Here are calculated Poisson's ratio, elastic constant C12, lattice parameter a and Young's modulus for 6 crystals of space group P-6m2 that contain selenium. The calculations were done with PET-OMat-S+D3(BJ) in UPET 0.3.1.

| crystal | Poisson's ratio | C12 (GPa) | a (Å) | Young's modulus (GPa) |
|---|---|---|---|---|
| GaTlTeSe | 0.2627 | 19.57 | 4.0859 | 39.0 |
| WMo3Se2S6 | 0.2397 | 53.06 | 3.1807 | 93.2 |
| MoTeSe | 0.2405 | 43.72 | 3.3822 | 86.2 |
| WMoTe2Se2 | 0.2380 | 44.88 | 3.3865 | 86.3 |
| InSe | 0.2813 | 23.52 | 4.0464 | 38.2 |
| In2TeSe | 0.2992 | 19.53 | 4.1900 | 31.2 |

I see a general tendency for a higher elastic constant C12 to go with a smaller lattice parameter a. One exception is WMoTe2Se2: its elastic constant C12 is higher than that of MoTeSe (44.88 GPa against 43.72 GPa), yet its lattice parameter a is larger (3.3865 Å against 3.3822 Å). The 3 crystals that contain molybdenum have a mean lattice parameter a of 3.3165 Å. The others average 4.1074 Å. Of all entries, In2TeSe has the largest lattice parameter a, at 4.1900 Å, and WMo3Se2S6 has the smallest, at 3.1807 Å.